Below are the density and elastic constant C11 of 11 crystals that contain lithium. All values come from MACE-MPA-0 calculations run in MACE.

```
crystal          structure  density (g/cm³)  C11 (GPa)
Li2TaAsO6              R-3              6.1        291
LiAlSn2O6               R3              5.6        265
LiTi4TlO8            F-43m              5.1        150
LiBiO3                 R3c              7.2        143
KLi2Ta2Nb2AgO12         R3              6.0        140
Li4ZnRh2Pb             R3m              6.9        115
Li6BrClO2           P4/mmm              2.5         99
Li2MnSnS4            I-42m              3.0         58
LiGaTe2                R3m              4.5         42
Li3Pb                Fm-3m              4.9         28
Li7Mg                P-6m2              0.8         20
```

LiBiO3 has the highest density, 7.2 g/cm³, while Li7Mg has the lowest, 0.8 g/cm³. The elastic constant C11 and the density tend to rise together: a higher elastic constant C11 usually goes with a higher density. The tendency does not hold for LiAlSn2O6 and Li4ZnRh2Pb. Although the elastic constant C11 of LiAlSn2O6, 265 GPa, is higher than that of Li4ZnRh2Pb, 115 GPa, its density of 5.6 g/cm³ is lower than the 6.9 g/cm³ of Li4ZnRh2Pb.